The table below lists the degree of spin polarisation near the Fermi level, formation energy and maximum atomic spin moment of 6 crystals that contain platinum, which I calculated with r2SCAN+rVV10 in the unnamed code.

```
crystal             degree of spin polarisation (%)  formation energy (eV/atom)  max. spin moment of an atom (μB)
Co3Pt (Cu3Au type)                            73.43                     −0.1002                             2.071
Mn2Fe2Ni5Pt (P4mm)                            60.91                     −0.1437                             3.658
Fe3Pt (Cu3Au type)                            78.34                     −0.1468                             3.076
MnCo5Pt2 (I4/mmm)                             45.78                     −0.1764                             3.707
Fe2PdPt5 (I4/mmm)                             29.97                     −0.2721                             3.559
Fe2NiPt5 (I4/mmm)                             38.59                     −0.2789                             3.525
```

I get the highest formation energy for Co3Pt, at −0.1002 eV/atom, and the lowest formation energy for Fe2NiPt5, at −0.2789 eV/atom. On the whole, the formation energy is higher where the degree of spin polarisation near the Fermi level is higher. Fe3Pt and Co3Pt go against this. Fe3Pt has the higher degree of spin polarisation near the Fermi level of the two, 78.34 % compared with 73.43 %, but its formation energy, −0.1468 eV/atom, is lower than the −0.1002 eV/atom of Co3Pt.